The table below lists the lattice parameter a and density of states near the Fermi level of 11 crystals of space group P-6m2 that contain selenium. All values were calculated with LDA in GPAW.

| crystal | a (Å) | DOS within 0.2 eV of the Fermi level (states/eV per atom) |
|---|---|---|
| MgHgSe2 | 4.5171 | 0.10 |
| NbBiSe4 | 3.5308 | 0.82 |
| YNbSe4 | 3.5238 | 1.12 |
| LuNbSe4 | 3.4844 | 1.04 |
| TiTeSe | 3.4844 | 0.63 |
| PtSeS | 3.4543 | 0.55 |
| ScNbSe4 | 3.4239 | 1.01 |
| NbSeS | 3.3310 | 0.88 |
| WSnSe2S2 | 3.2684 | 0.28 |
| TaWSe2S2 | 3.2497 | 0.46 |
| ReMoSe4 | 3.2271 | 0.53 |

At 4.5171 Å, MgHgSe2 tops the table in lattice parameter a, while ReMoSe4 sits at the bottom with 3.2271 Å. The lattice parameter a does not appear to depend in any clear way on the density of states near the Fermi level for these crystals.